### Density, density of states near the Fermi level and mean nearest-neighbour distance for a set of crystals of space group Cmmm that contain arsenic

Calculated values of the density, density of states near the Fermi level and mean nearest-neighbour distance follow for 7 crystals of space group Cmmm that contain arsenic. The method is PBE, and the program is VASP 6.6.1.

\begin{tabular}{lrrr}
\hline
crystal & density (g/cm³) & DOS within 0.2 eV of the Fermi level (states/eV per atom) & mean nearest-neighbour distance (Å) \\
\hline
Al4As3N & 4.4 & 0.3 & 2.3197 \\
Ga4As3N & 6.2 & 0.5 & 2.4019 \\
CsKFe4As4 & 5.4 & 0.8 & 2.5840 \\
In4As3N & 6.9 & 0.4 & 2.6596 \\
TaWAs4 & 11.1 & 0.5 & 2.7722 \\
In4As3P & 6.4 & 0.6 & 2.8241 \\
In4SbAs3 & 6.7 & 0.6 & 2.8843 \\
\hline
\end{tabular}

Crystals with a higher density mostly have a larger mean nearest-neighbour distance as well. Compare In4As3N with In4As3P: the density is 6.9 g/cm³ and 6.4 g/cm³, so In4As3N has the higher density. The mean nearest-neighbour distance of In4As3N (2.6596 Å) is nevertheless smaller than that of In4As3P (2.8241 Å). Series with one element going down a group: Al4As3N 2.3197 Å, Ga4As3N 2.4019 Å, In4As3N 2.6596 Å. The mean nearest-neighbour distance rises throughout.

PBE tends to overestimate volumes slightly and therefore to underestimate densities slightly.